# Values of elastic constants C12 in crystals that contain bismuth

What follows is a table of elastic constants C12 for 16 crystals that contain bismuth, computed with PET-MAD-S 1.6 in UPET. Only the mean atomic mass is not a calculated value here. It is taken from the formula of each crystal.

```
crystal       structure  C12 (GPa)  mean atomic mass (u)
CuPd2Bi           P-6m2        108                   121
LaBi3        Cu3Au type         61                   191
LiIn2Bi         Heusler         33                   111
Ag2HgBi           F-43m         72                   156
Zn6AlBi            R-3m         73                    79
KBiF6          P4_2/mcm         26                    45
Ag3Bi2AsSe6       P-3m1         47                   108
Sr3Bi2O8           R-3m         46                    62
Hg3Bi2            Pn-3m         35                   204
LiTl2Bi         Heusler         26                   156
ZnSiBi2            P3m1         38                   128
Al2Ga3BiN6         P3m1        114                    46
Ba4BiSb            I4mm          9                   147
MgZn3Bi2S        P4/mmm         23                    96
GaInBiSb            R3m         25                   129
CuAgPdBi          F-43m        100                   122
```

Al2Ga3BiN6 has the highest elastic constant C12 in the table, at 114 GPa. The lowest elastic constant C12 belongs to Ba4BiSb, at 9 GPa. There is no clear pattern linking the mean atomic mass to the elastic constant C12 in these data.